Below are PBE results for 6 single layers. The calculations were run in PySCF and give the effective electron mass, minimum direct gap, ionisation energy and electron affinity of each crystal. The atomic positions and cell shapes were taken from a prior r2SCAN relaxation.

| crystal | electron mass (mₑ) | minimum direct gap (eV) | ionisation energy (eV) | electron affinity (eV) |
|---|---|---|---|---|
| InCl3 | 0.790 | 3.92 | 8.167 | 4.3 |
| InBr3 | 0.639 | 3.10 | 7.364 | 4.3 |
| InI3 | 1.338 | 1.93 | 6.351 | 4.5 |
| Bi2S3 | 0.148 | 1.51 | 6.370 | 5.3 |
| Bi2Se3 | 0.111 | 1.30 | 5.933 | 5.1 |
| Bi2Te3 | 0.089 | 1.23 | 5.409 | 4.5 |

The 3 crystals that contain indium have a mean electron affinity of 4.4 eV. For the others, the mean is 5.0 eV. There is an inverse tendency between minimum direct gap and electron affinity. Crystals with a larger minimum direct gap mostly show a smaller electron affinity. Bi2S3 and Bi2Te3 run against this trend. Bi2S3 has the larger minimum direct gap (1.51 eV against 1.23 eV). Yet its electron affinity is larger, at 5.3 eV against 4.5 eV.